This table holds calculated minimum direct gap, surface energy, mean nearest-neighbour distance and ionisation energy for 12 films that contain chlorine. The calculations used PBEsol and were run in VASP.

```
crystal,crystal structure,film,minimum direct gap (eV),surface energy (J/m²),mean nearest-neighbour distance (Å),ionisation energy (eV)
Mg2AsCl(11-20),R3m,10.9 Å,0.728,0.0,2.57,4.54
Cs2SnBrCl5(100),I4mm,11.1 Å,2.404,0.1,2.71,6.99
KClO3(010),P2_1/m,11.2 Å,5.150,0.2,1.74,6.79
K2PtCl6(110),Fm-3m,6.9 Å,2.071,0.1,2.51,6.93
CsCl(110),rock salt,4.9 Å,4.541,0.2,3.25,5.71
Cu2BrCl(010),Pmc2_1,13.2 Å,1.022,-0.1,2.31,5.21
Ba2TlPCl2(11-20),P-6m2,6.7 Å,0.215,0.4,2.96,2.76
Ca2SbCl(11-20),P3m1,6.9 Å,1.051,0.5,2.80,3.89
NaClO4(001),Cmcm,14.2 Å,5.899,0.1,1.61,7.62
Na5Br2Cl3(100),C2/m,13.6 Å,4.430,0.2,2.78,6.43
Sr2CN2Cl2(010),C2/m,4.2 Å,3.382,0.4,2.04,5.26
Cs2SnCl6(111),Fm-3m,11.9 Å,2.790,0.1,2.71,6.84
```

Where the ionisation energy is higher, the minimum direct gap is mostly larger too. Cs2SnBrCl5(100) does not follow this: its ionisation energy is higher than that of CsCl(110) (6.99 eV against 5.71 eV), yet its minimum direct gap is smaller (2.404 eV against 4.541 eV). Of the crystals in the table, NaClO4(001) has the highest ionisation energy, at 7.62 eV, and Ba2TlPCl2(11-20) has the lowest ionisation energy, at 2.76 eV.